Calculated density of states near the Fermi level and Fermi velocity of crystals that contain chlorine

The table collects calculated density of states near the Fermi level and Fermi velocity for 7 crystals that contain chlorine. The method was LDA, and the program GPAW. The geometries were not relaxed with the method used here but beforehand with PBEsol. Unlike the other columns, the mean atomic mass was not calculated but taken from the formula.

<table>
<tr><th>crystal</th><th>DOS within 0.2 eV of the Fermi level (states/eV per atom)</th><th>mean atomic mass (u)</th><th>mean Fermi velocity (×10⁵ m/s)</th></tr>
<tr><td>Pb2NCl (P-4m2)</td><td>0.5</td><td>115.96</td><td>3.457</td></tr>
<tr><td>Sn2NCl (P-4m2)</td><td>0.3</td><td>71.72</td><td>4.147</td></tr>
<tr><td>CdSnSbCl (Amm2)</td><td>0.3</td><td>97.08</td><td>7.215</td></tr>
<tr><td>GeSnSbCl (Amm2)</td><td>0.5</td><td>87.14</td><td>6.264</td></tr>
<tr><td>SnPbSbCl (Amm2)</td><td>0.3</td><td>120.78</td><td>6.997</td></tr>
<tr><td>NiAgSbCl (R3m)</td><td>0.6</td><td>80.94</td><td>3.422</td></tr>
<tr><td>Ni2NCl (P-4m2)</td><td>0.5</td><td>41.71</td><td>1.462</td></tr>
</table>

- By and large, the Fermi velocity falls as the density of states near the Fermi level rises in this table, so that a higher density of states near the Fermi level usually means a lower Fermi velocity.
- Compare GeSnSbCl with Sn2NCl. The density of states near the Fermi level of GeSnSbCl is 0.5 states/eV per atom, that of Sn2NCl 0.3 states/eV per atom, and yet the Fermi velocity of GeSnSbCl (6.264 ×10⁵ m/s) is higher than that of Sn2NCl (4.147 ×10⁵ m/s).
- The 4 crystals that contain tin have a mean Fermi velocity of 6.156 ×10⁵ m/s, the others one of 2.780 ×10⁵ m/s.
- Of all the crystals listed, CdSnSbCl has the highest Fermi velocity (7.215 ×10⁵ m/s) and Ni2NCl the lowest (1.462 ×10⁵ m/s).